**Sulfur vacancies in crystals that contain sulfur and their calculated defect formation energy and gap between filled and empty levels**

In this exercise we examine 18 sulfur vacancies in crystals that contain sulfur. The table reports their defect formation energy and gap between filled and empty levels, each calculated with PBEsol as implemented in VASP.

| crystal | crystal structure | defect | defect formation energy (eV) | gap between filled and empty levels (eV) |
|---|---|---|---|---|
| MgS | wurtzite | S vacancy, +1.6% biaxial strain in the (0001) plane, cell of 35 atoms | 4.23 | 2.003 |
| Mg2SeS | C2/m | S vacancy, −2.4% biaxial strain in the (11-20) plane, cell of 71 atoms | 4.11 | 1.072 |
| Zn4CdS5 | R3m | S vacancy (site 2 of 5), cell of 29 atoms | 3.77 | 1.589 |
| MgZn2S3 | P3m1 | S vacancy (next to 4 Zn), cell of 23 atoms | 3.75 | 1.533 |
| Zn5CdS6 | P3m1 | S vacancy (site 1 of 6), cell of 35 atoms | 3.73 | 1.647 |
| CoSbS | P2_13 | S vacancy, cell of 23 atoms | 3.24 | 0.055 |
| Mg5ZnS6 | Cmmm | S vacancy (site 2 of 4), cell of 23 atoms | 3.06 | 1.714 |
| W2MoS6 | – | S vacancy (next to 2 Mo and 1 W), sheet, cell of 26 atoms | 2.99 | 1.039 |
| Cd2TeS | R3m | S vacancy (site 1 of 2), cell of 31 atoms | 2.74 | 0.249 |
| Cd4Se3S | P3m1 | S vacancy, cell of 31 atoms | 2.69 | 1.102 |
| HfNbS4 | – | S vacancy (next to 2 Hf and 1 Nb), sheet, cell of 35 atoms | 2.35 | 0.031 |
| SnPb3S4 | Cmmm | S vacancy (next to 4 Pb and 2 Sn), cell of 31 atoms | 2.04 | 0.000 |
| MgPb3S4 | R-3m | S vacancy (next to 6 Pb), cell of 31 atoms | 2.03 | 0.335 |
| Ge2TeS | Pm | S vacancy, cell of 31 atoms | 1.82 | 0.000 |
| Ta4SeS3N4 | I4mm | S vacancy (next to 4 N, 4 S and 5 Ta), cell of 23 atoms | 1.62 | 0.000 |
| Sn4Se3S5 | Cm | S vacancy (site 2 of 3), cell of 23 atoms | 1.51 | 0.000 |
| Ag2GeS3 | Cmc2_1 | S vacancy (next to 1 Ge), cell of 35 atoms | 1.18 | 0.850 |
| SnSO | P2_13 | S vacancy, cell of 23 atoms | 1.15 | 0.189 |

- In most cases, the crystals whose gap between filled and empty levels is larger are also those whose defect formation energy is higher.
- One exception is the S vacancy in Mg5ZnS6. Its gap between filled and empty levels of 1.714 eV exceeds the 1.072 eV of the S vacancy in Mg2SeS, while its defect formation energy, at 3.06 eV, is lower than that of the S vacancy in Mg2SeS, at 4.11 eV.
- If we separate the 3 crystals that contain tin from the rest, we find a mean defect formation energy of 1.57 eV for them and of 2.89 eV for the others.
- The defect formation energy ranges from 1.15 eV for the S vacancy in SnSO to 4.23 eV for the S vacancy in MgS.

We treat the defects as neutral and give their energies for the exchange of atoms with the pure elements.